The table lists the gap between filled and empty levels and maximum shift of a host atom of 19 point defects in crystals that contain tin, calculated with r2SCAN+D3(BJ) in VASP 6.6.1.

\begin{tabular}{lrrrr}
\hline
crystal & crystal structure & defect & gap between filled and empty levels (eV) & max. shift of a host atom (Å) \\
\hline
BaSnF4 & P4/nmm & Sn vacancy, cell of 23 atoms & 4.045 & 2.194 \\
GeSn3Se4S4 & P-3m1 & Ge interstitial, cell of 37 atoms & 0.000 & 0.206 \\
Sn4Se7S & Pm & S-on-Se antisite (site 2 of 7), cell of 24 atoms & 0.999 & 0.027 \\
HfSnS4 & P-3m1 & Sn-on-Hf antisite, cell of 24 atoms & 0.444 & 0.026 \\
GeSnS4 & P3m1 & Sn-on-Ge antisite, cell of 24 atoms & 1.054 & 0.099 \\
TiSnSeS3 & P3m1 & Sn-on-Ti antisite, cell of 24 atoms & 0.000 & 0.096 \\
TiSnSe2S2 & P3m1 & Se vacancy (next to 3 Ti), cell of 23 atoms & 0.000 & 0.290 \\
Hf2Sn2Se5S3 & Pm & S vacancy (site 2 of 3), cell of 23 atoms & 0.000 & 0.450 \\
SnS2 & CdI2 type & Sn interstitial, cell of 28 atoms & 0.000 & 0.440 \\
GeSnSe3S & P3m1 & S vacancy, cell of 23 atoms & 0.030 & 0.648 \\
SnSe2 & CdI2 type & Sn-on-Se antisite, cell of 27 atoms & 0.000 & 0.212 \\
Pt2SnSe3S3 & P3m1 & Pt vacancy (next to 6 S), cell of 35 atoms & 0.000 & 0.466 \\
GeSn2Se6 & P-31m & Se vacancy, cell of 26 atoms & 0.000 & 0.313 \\
HfSnSe4 & P-3m1 & Sn vacancy, cell of 23 atoms & 0.639 & 0.958 \\
PtSn3Se8 & P2/m & Se vacancy (site 3 of 4), cell of 23 atoms & 0.596 & 0.562 \\
HfPtSnSe6 & P3m1 & Sn-on-Se antisite (site 5 of 6), cell of 36 atoms & 0.000 & 0.078 \\
PtSnSe2S2 & P3m1 & Sn-on-Se antisite (next to 3 Pt), cell of 24 atoms & 0.000 & 0.177 \\
Sn4SeS7 & Cm & Sn vacancy (site 1 of 4), cell of 23 atoms & 0.965 & 1.219 \\
PtSn3S8 & C2/m & Pt-on-Sn antisite (site 1 of 2), cell of 24 atoms & 1.332 & 0.179 \\
\hline
\end{tabular}

The Sn vacancy in BaSnF4 has the largest maximum shift of a host atom in the set, 2.194 Å, while the Sn-on-Hf antisite in HfSnS4 has the smallest maximum shift of a host atom, 0.026 Å. The table shows no clear relation between the gap between filled and empty levels and the maximum shift of a host atom.